Selected silicon vacancies in crystals that contain silicon and their calculated maximum shift of a host atom and outward shift of the neighbours

Listed below are 14 silicon vacancies in crystals that contain silicon together with their maximum shift of a host atom and outward shift of the neighbours. These quantities were computed with PBE, and the calculations were run in VASP 6.6.1.

```
crystal      crystal structure                                                     defect  max. shift of a host atom (Å)  mean outward shift of neighbours (Å)
ZrHfCu2Si4                P4mm                 Si vacancy (site 3 of 3), cell of 31 atoms                          0.046                                  0.03
HfPtSi            half-Heusler                               Si vacancy, cell of 23 atoms                          0.075                                  0.07
OsSi                     P2_13                               Si vacancy, cell of 31 atoms                          0.120                                 -0.02
NiPt3Si4                  I4mm       Si vacancy (next to 1 Ni and 5 Pt), cell of 31 atoms                          0.120                                  0.03
Si3Ge3N8                  R-3m                 Si vacancy (6-fold site), cell of 27 atoms                          0.136                                  0.14
Ta3NbSiC3                 Immm                               Si vacancy, cell of 31 atoms                          0.150                                 -0.12
WMoSi4                    Cmmm  Si vacancy (next to 3 Mo, 5 Si and 2 W), cell of 35 atoms                          0.156                                 -0.02
Si11Ge                    Pmm2                 Si vacancy (site 3 of 7), cell of 23 atoms                          0.335                                 -0.21
HfTi2Si3C6                P31m                               Si vacancy, cell of 35 atoms                          0.449                                  0.31
YTaSi2O8                 I-4m2                 Si vacancy (site 1 of 2), cell of 35 atoms                          0.518                                 -0.24
SiGeSn                    P3m1       Si vacancy (next to 3 Ge and 1 Sn), cell of 23 atoms                          0.537                                 -0.01
SiGeO4                     I-4                               Si vacancy, cell of 29 atoms                          0.949                                 -0.25
Ni2RuMo3Si3               P3m1       Si vacancy (next to 1 Ni and 3 Ru), cell of 35 atoms                          1.267                                 -0.36
Si                        C2/m                 Si vacancy (site 4 of 4), cell of 47 atoms                          1.898                                 -0.53
```

The largest outward shift of the neighbours in the table belongs to the Si vacancy in HfTi2Si3C6, with 0.31 Å. The smallest outward shift of the neighbours is that of the Si vacancy in Si, with -0.53 Å. The maximum shift of a host atom and the outward shift of the neighbours vary largely in opposite directions: a larger maximum shift of a host atom usually coincides with a smaller outward shift of the neighbours. The Si vacancy in HfTi2Si3C6 and the Si vacancy in OsSi do not follow the tendency. The maximum shift of a host atom is 0.449 Å for the Si vacancy in HfTi2Si3C6 and 0.120 Å for the Si vacancy in OsSi, so larger for the Si vacancy in HfTi2Si3C6, while the outward shift of the neighbours of the Si vacancy in HfTi2Si3C6 (0.31 Å) is larger than that of the Si vacancy in OsSi (-0.02 Å). Among the crystals in the table, 3 contain hafnium. Their mean outward shift of the neighbours is 0.14 Å, compared with -0.14 Å for the remainder.